# A comparison of lattice parameter a and band gap across crystals of space group R3m that contain phosphorus

For this report I calculated the lattice parameter a and band gap of 13 crystals of space group R3m that contain phosphorus, using PBE in ABINIT 10.8.3, and the results are gathered in the table below. The mean atomic mass in the table is not a calculated result, as it follows directly from the chemical formula.

```
crystal  mean atomic mass (u)  a (Å)  band gap (eV)
GaAlP2                   39.7   3.90          1.613
AlInP2                   50.9   4.05          1.392
NaPSeS                   41.2   3.73          0.630
AlBP2                    24.9   3.54          0.578
GaInP2                   61.6   4.05          0.535
InBSbP                   69.6   3.95          0.496
GaBP2                    35.6   3.55          0.482
B2PN                     16.7   2.91          0.339
GaInAsP                  72.6   4.14          0.153
Al2PN                    24.7   3.48          0.000
AlGaPN                   35.4   3.55          0.000
AlSbP2                   52.7   3.88          0.000
InBP2                    46.9   3.68          0.000
```

Broadly speaking, the mean atomic mass and the lattice parameter a rise together, though there are some exceptions. InBP2 and GaAlP2 are a case where the tendency fails, since InBP2 has the higher mean atomic mass (46.9 u compared with 39.7 u) but a lattice parameter a that is smaller (3.68 Å compared with 3.90 Å). Along AlBP2 3.54 Å, GaBP2 3.55 Å, InBP2 3.68 Å the lattice parameter a grows with each step down the group. Of the crystals in the table, GaInAsP has the largest lattice parameter a (4.14 Å) and B2PN has the smallest lattice parameter a (2.91 Å).